This table covers net spin moment per atom and volume per atom for 9 crystals that contain copper. The numbers come from calculations. They were run in VASP 6.6.1 with PBE+U. The atomic mass values are not results of the calculations. They follow from the composition in the formula.

| crystal | structure | mean atomic mass (u) | net moment per atom (μB) | volume per atom (Å³) |
|---|---|---|---|---|
| FeCuSiO4 | Pnma | 30 | 0.43 | 11.3 |
| Gd6Cu16Ge7 | Fm-3m | 85 | 0.99 | 16.4 |
| Li4Mn3Cu2F18 | C2 | 25 | 0.33 | 11.7 |
| CoCuW2O8 | C2/c | 52 | 0.00 | 11.4 |
| K3CrCuO4 | Cmcm | 33 | 0.44 | 18.1 |
| CaCrCuF6 | P-31c | 30 | 0.33 | 13.9 |
| Al2CuO4 | spinel | 26 | 0.14 | 9.7 |
| EuAlCuF6 | P-31c | 40 | 0.78 | 14.6 |
| Cs4MnCuF8 | I4/mcm | 57 | 0.43 | 20.7 |

Among these crystals, Cs4MnCuF8 has the largest volume per atom. Al2CuO4 has the smallest one. The net spin moment per atom tends to follow the volume per atom. Crystals whose volume per atom is larger mostly have a net spin moment per atom that is larger. An exception is Cs4MnCuF8 compared with EuAlCuF6. Its volume per atom is larger: 20.7 Å³ versus 14.6 Å³. Its net spin moment per atom is smaller: 0.43 μB versus 0.78 μB. A further exception follows. For Li4Mn3Cu2F18, the volume per atom is 11.7 Å³. For FeCuSiO4, it is 11.3 Å³. So Li4Mn3Cu2F18 has the larger volume per atom. But the net spin moment per atom of Li4Mn3Cu2F18 is smaller, at 0.33 μB against 0.43 μB for FeCuSiO4. Compare FeCuSiO4 with CoCuW2O8. The volume per atom is almost equal, 11.3 Å³ against 11.4 Å³. The net spin moment per atom is not: 0.43 μB against 0.00 μB.